### Estimated Vickers hardness, density, mean nearest-neighbour distance and transverse speed of sound calculated for crystals that contain aluminium

The estimated Vickers hardness, density, mean nearest-neighbour distance and transverse speed of sound shown here were obtained from MACE-MPA-0 calculations in MACE for 19 crystals that contain aluminium.

\begin{tabular}{lrrrrr}
\hline
crystal & structure & estimated Vickers hardness (GPa) & density (g/cm³) & mean nearest-neighbour distance (Å) & transverse speed of sound (km/s) \\
\hline
Al2PN & P-4m2 & 8 & 2.782 & 2.049 & 4.35 \\
Al4P3N & Amm2 & 7 & 2.506 & 2.157 & 4.20 \\
Al2Ga3InN6 & P3m1 & 14 & 5.334 & 1.947 & 4.13 \\
Al2GaAsP2 & Cm & 6 & 3.341 & 2.395 & 3.53 \\
Al3SbP2 & Imm2 & 6 & 3.145 & 2.423 & 3.46 \\
Al5As4P & Cm & 6 & 3.389 & 2.438 & 3.29 \\
Al6As3PN2 & P31m & 5 & 3.508 & 2.127 & 3.17 \\
Al3In3AsP5 & Pmm2 & 6 & 3.797 & 2.446 & 3.11 \\
AlIn2P3 & P3m1 & 5 & 3.944 & 2.478 & 2.90 \\
AlGa4As4P & Imm2 & 6 & 4.597 & 2.440 & 2.84 \\
Al4SbAs3 & Amm2 & 5 & 3.814 & 2.495 & 2.83 \\
GaAlAs2 & R3m & 5 & 4.356 & 2.478 & 2.81 \\
Al2Ga6SbAs7 & P3m1 & 5 & 4.773 & 2.494 & 2.54 \\
Al3BSb2As2 & Amm2 & 4 & 4.286 & 2.370 & 2.47 \\
Al2In2SbAs2P & Pm & 4 & 4.546 & 2.500 & 2.40 \\
Al3Ga2Sb4As & Imm2 & 4 & 4.555 & 2.631 & 2.39 \\
Al4In2Sb3As3 & Cm & 4 & 4.549 & 2.572 & 2.31 \\
Al4InSb5 & R3m & 3 & 4.449 & 2.698 & 2.26 \\
AlIn3Sb2As2 & Cmm2 & 3 & 5.098 & 2.632 & 1.99 \\
\hline
\end{tabular}

Al2PN came out with the highest transverse speed of sound, 4.35 km/s, and AlIn3Sb2As2 with the lowest transverse speed of sound, 1.99 km/s. I found that a higher estimated Vickers hardness usually went together with a higher transverse speed of sound. The trend was broken by AlGa4As4P and Al6As3PN2: although the estimated Vickers hardness of AlGa4As4P (6 GPa) was higher than that of Al6As3PN2 (5 GPa), its transverse speed of sound (2.84 km/s) was lower than that of Al6As3PN2 (3.17 km/s). Splitting the table into the 4 crystals that contain nitrogen and the rest gave a mean transverse speed of sound of 3.96 km/s for the first group and 2.74 km/s for the second.